The table below lists the work function and mean nearest-neighbour distance of 7 films that contain carbon, all calculated with r2SCAN in VASP.

```
crystal         crystal structure    film  work function (eV)  mean nearest-neighbour distance (Å)
Zr2CS(11-20)             P6_3/mmc   5.1 Å                3.30                                 2.33
Hf4CN3(010)                  C2/m   6.4 Å                3.41                                 2.14
Hf2NbC3(001)               I4/mmm  20.4 Å                3.52                                 2.24
HfTaC2(11-20)                R-3m   9.6 Å                3.62                                 2.17
HfNb2MoC4(010)               C2/m   6.3 Å                3.86                                 2.08
Si3C(11-20)                  P3m1   8.5 Å                4.88                                 1.98
LiC6(10-10)                P6/mmm   3.7 Å                6.39                                 1.46
```

The table showed a tendency for the mean nearest-neighbour distance to be smaller in crystals whose work function was larger. Against this tendency, the mean nearest-neighbour distance of Hf2NbC3(001) (2.24 Å) was larger than that of Hf4CN3(010) (2.14 Å), even though Hf2NbC3(001) had the larger work function (3.52 eV against 3.41 eV). Of the crystals in the table, Zr2CS(11-20) had the largest mean nearest-neighbour distance (2.33 Å) and LiC6(10-10) the smallest mean nearest-neighbour distance (1.46 Å).